Listed below are 8 point defects in crystals that contain tungsten together with their distance to the site's neighbours, density of states near the Fermi level and change in volume per atom. All values were obtained from PBEsol calculations performed in VASP.

\begin{tabular}{lrrrrr}
\hline
crystal & crystal structure & defect & mean distance to neighbours (Å) & DOS within 0.4 eV of the Fermi level (states/eV per atom) & change in volume (\%) \\
\hline
NbW2 & cubic Laves & Y-doped, cell of 24 atoms & 3.158 & 0.84 & 1.550 \\
Ta3W4Mo & Pmm2 & 8.33\% Nb & 2.858 & 0.77 & -0.017 \\
Ta2W3Mo2 & Fmm2 & 16.7\% Nb & 2.753 & 0.56 & 0.643 \\
WMo & Pmmm & 6.25\% Zr & 2.770 & 0.51 & 0.789 \\
NbW2Mo & P2/m & 25\% Hf, +1\% biaxial strain in the (001) plane & 2.788 & 0.49 & 0.407 \\
GaW3 & Pm-3n & Al-doped, cell of 32 atoms & 2.766 & 0.38 & 0.054 \\
WGe2SnO8 & Cmm2 & Ga-doped, cell of 24 atoms & 1.996 & 0.21 & 0.292 \\
W5Si8Ge2 & I4mm & 10\% Nb & 2.660 & 0.19 & 0.645 \\
\hline
\end{tabular}

No systematic connection between the density of states near the Fermi level and the change in volume per atom is apparent in these data. Y-doped NbW2 shows the largest change in volume per atom in the set, 1.550 %, while Ta3W4Mo with 8.33% Nb shows the smallest, −0.017 %.